Calculated degree of spin polarisation near the Fermi level, Fermi velocity and net spin moment per atom of crystals that contain nickel

Calculations with WC in SIESTA 5.4.2 give the degree of spin polarisation near the Fermi level, Fermi velocity and net spin moment per atom of the 9 crystals that contain nickel collected in the table. Unlike the other columns, the mean atomic mass was not calculated but taken from the formula.

| crystal | mean atomic mass (u) | degree of spin polarisation (%) | mean Fermi velocity (×10⁵ m/s) | net moment per atom (μB) |
|---|---|---|---|---|
| MnTlNi2 (Heusler) | 94 | 33.75 | 4.627 | 1.069 |
| Ni3Au (Cu3Au type) | 93 | 78.19 | 2.164 | 0.406 |
| Ni3Pt (Pmmm) | 93 | 72.19 | 2.335 | 0.579 |
| FeCoNiPt (Pmmm) | 92 | 47.71 | 3.657 | 1.405 |
| CoNi2Sn (F-43m) | 74 | 51.20 | 2.058 | 0.225 |
| NiAuO2 (R-3m) | 72 | 65.32 | 2.804 | 0.217 |
| FeCoNiPd (Pmmm) | 70 | 61.11 | 3.500 | 1.401 |
| FeCoNiPd (P2/m) | 70 | 68.17 | 3.229 | 1.382 |
| NiO (rock salt) | 37 | 4.33 | 3.388 | 0.775 |

No crystal in the table exceeds FeCoNiPt in net spin moment per atom, which reaches 1.405 μB there, and none falls below NiAuO2, at 0.217 μB. As a rule, though not always, the crystals whose Fermi velocity is higher are also those whose net spin moment per atom is larger.

An exception is MnTlNi2: its Fermi velocity is higher than that of FeCoNiPd (Pmmm) (4.627 ×10⁵ m/s against 3.500 ×10⁵ m/s), yet its net spin moment per atom is smaller (1.069 μB against 1.401 μB). A similar departure is seen with NiAuO2 and Ni3Au. The Fermi velocity of NiAuO2 is higher than that of Ni3Au, 2.804 ×10⁵ m/s against 2.164 ×10⁵ m/s, but its net spin moment per atom, 0.217 μB, is smaller than that of Ni3Au, which is 0.406 μB. Dividing the table into the 3 crystals that contain iron and those that do not gives mean net spin moment per atom values of 1.396 μB and 0.545 μB respectively.